Distance to the site's neighbours, substitution energy and change in volume per atom for a set of molybdenum-doped crystals

The table below gives distance to the site's neighbours, substitution energy and change in volume per atom for 8 molybdenum-doped crystals, calculated with PBE+D3(BJ) using VASP 6.6.1.

\begin{tabular}{lrrrrr}
\hline
crystal & crystal structure & defect & mean distance to neighbours (Å) & substitution energy (eV) & change in volume (\%) \\
\hline
NbSbS4 & P3m1 & Mo-doped, cell of 24 atoms & 2.49 & 1.188 & 0.003 \\
VSbS4 & P-6m2 & Mo-doped, cell of 24 atoms & 2.43 & 0.127 & -0.857 \\
TaNbW2S8 & Pmm2 & Mo-doped, cell of 24 atoms & 2.42 & -0.164 & -0.092 \\
WSeS & P3m1 & Mo-doped, cell of 36 atoms & 2.42 & -0.206 & -0.069 \\
NbWSe2S2 & P-6m2 & Mo-doped, cell of 24 atoms & 2.44 & -0.210 & -0.059 \\
NbWSe3S & P3m1 & Mo-doped, cell of 24 atoms & 2.54 & -0.381 & -0.050 \\
NbW3Se8 & Pmm2 & Mo-doped, cell of 24 atoms & 2.54 & -0.386 & -0.052 \\
NbWTe2Se2 & P3m1 & Mo-doped, cell of 24 atoms & 2.64 & -0.517 & -0.086 \\
\hline
\end{tabular}

Across the table, a higher substitution energy tends to go with a smaller distance to the site's neighbours. Mo-doped NbSbS4 and Mo-doped WSeS are an example where the tendency fails: the substitution energy of Mo-doped NbSbS4 is higher (1.188 eV against -0.206 eV), and still its distance to the site's neighbours, 2.49 Å, is larger than the 2.42 Å found for Mo-doped WSeS.